**Calculated maximum atomic spin moment and band gap for crystals that contain lithium**

For this report, 7 crystals that contain lithium were studied. Their maximum atomic spin moment and band gap, as calculated with PBE+U in SIESTA 5.4.2, are shown in the table. For the relaxation of the crystal structures, PBEsol was used, a different method from the one behind these values.

```
crystal,max. spin moment of an atom (μB),band gap (eV)
Li2MnF4 (Cmmm),4.683,3.82
LiFeP2O7 (P2_1),4.234,2.40
LiFeS2O8 (C2/m),4.176,1.62
CsLiMn3O6 (C2),3.764,1.61
Li2CrF6 (P4_2/mnm),1.895,1.11
KLiMn3O6 (C2),3.796,0.51
RbLiMn3O6 (C2),3.808,0.30
```

- The band gap and the maximum atomic spin moment seem to follow each other: in most cases, a crystal with a larger band gap also has a larger maximum atomic spin moment.
- CsLiMn3O6 departs from this tendency: its band gap is larger than that of RbLiMn3O6 (1.61 eV against 0.30 eV), yet its maximum atomic spin moment is smaller (3.764 μB against 3.808 μB).
- The series KLiMn3O6 3.796 μB, RbLiMn3O6 3.808 μB, CsLiMn3O6 3.764 μB changes only one element, which moves down a group of the periodic table. The maximum atomic spin moment does not change in a single direction along it.
- Looking at the maximum atomic spin moment, the two ends of the range are Li2MnF4 with 4.683 μB and Li2CrF6 with 1.895 μB.